For 10 crystals that contain zirconium, the mean nearest-neighbour distance, elastic constant C11 and density were calculated with HSE06, using VASP 6.6.1, and are collected in the table below.

| crystal | mean nearest-neighbour distance (Å) | C11 (GPa) | density (g/cm³) |
|---|---|---|---|
| ZrSiO4 (I4_1/amd) | 1.7075 | 420 | 4.7 |
| ZrHfSiGeO8 (I-4m2) | 1.7528 | 408 | 6.2 |
| ZrSiGeSnO8 (I-4m2) | 1.7547 | 367 | 5.4 |
| Zr2SiGeO8 (I-4m2) | 1.7551 | 394 | 5.0 |
| ZrSiS4 (I4_1/amd) | 2.1998 | 143 | 3.3 |
| ZrSiSe4 (I4_1/amd) | 2.3475 | 117 | 4.9 |
| ZrIrSb (half-Heusler) | 2.7285 | 274 | 10.8 |
| MgZrAlIr (F-43m) | 2.7730 | 206 | 8.5 |
| MgZrInIr (F-43m) | 2.8485 | 178 | 9.9 |
| MgZrTlIr (F-43m) | 2.8662 | 157 | 11.7 |

Of the crystals in the table, ZrSiO4 has the highest elastic constant C11 (420 GPa) and ZrSiSe4 has the lowest elastic constant C11 (117 GPa). Crystals with a larger mean nearest-neighbour distance tend to have a lower elastic constant C11, though not without exception. Not every pair follows the tendency. MgZrAlIr has the larger mean nearest-neighbour distance (2.7730 Å, compared with 2.1998 Å for ZrSiS4), yet its elastic constant C11 is higher (206 GPa, compared with 143 GPa). If we take only the 4 crystals that contain oxygen, the mean elastic constant C11 is 397 GPa. The crystals outside this group give a mean of 179 GPa.